This table gives calculated values of the density and volume per atom for 11 crystals of two elements, obtained with PBE in VASP.

| crystal | density (g/cm³) | volume per atom (Å³) |
|---|---|---|
| Hf2W (P6/mmm) | 15.5 | 19.3 |
| HfO3 (Pm-3n) | 10.8 | 8.7 |
| PtSe2 (cubic Laves) | 10.0 | 19.6 |
| NaMo3 (Cu3Au type) | 7.8 | 16.5 |
| Rb3Ir (Cu3Au type) | 4.8 | 38.7 |
| BeTe (Pbca) | 4.7 | 23.9 |
| TiB2 (F-43m) | 4.1 | 9.4 |
| Ba2Br (R-3m) | 4.0 | 48.9 |
| BeS3 (Cu3Au type) | 2.9 | 15.0 |
| BeS (zinc blende) | 2.4 | 14.5 |
| Al2P (Pmmm) | 2.3 | 20.5 |

In this set of crystals, volume per atom and density appear to be unrelated. For a crystal, the density is the ratio of mean atomic mass to volume per atom. Expressed in u and Å³, this ratio times 1.6605 gives the density in g/cm³. Although the volume per atom of Hf2W (19.3 Å³) is close to that of PtSe2 (19.6 Å³), the density of Hf2W is 15.5 g/cm³, clearly different from the 10.0 g/cm³ of PtSe2.